Crystals that contain zinc: band gap and volume per atom

Here 8 crystals that contain zinc appear with their band gap and volume per atom, each computed with MS2 using VASP.

| crystal | band gap (eV) | volume per atom (Å³) |
|---|---|---|
| Zn2SeS (P6_3mc) | 1.9 | 21.044 |
| MgZnO2 (P4/mmm) | 1.7 | 9.533 |
| MgZn2O3 (I4/mmm) | 1.6 | 9.602 |
| ZnTe (R3m) | 1.6 | 27.963 |
| ZnCdTe2 (P-4m2) | 1.2 | 31.197 |
| ZnPt (P4/mmm) | 0.0 | 13.880 |
| ZnNi (P4/mmm) | 0.0 | 11.398 |
| ZnPd (P4/mmm) | 0.0 | 13.735 |

Sorting by the volume per atom leaves the band gap without any clear pattern.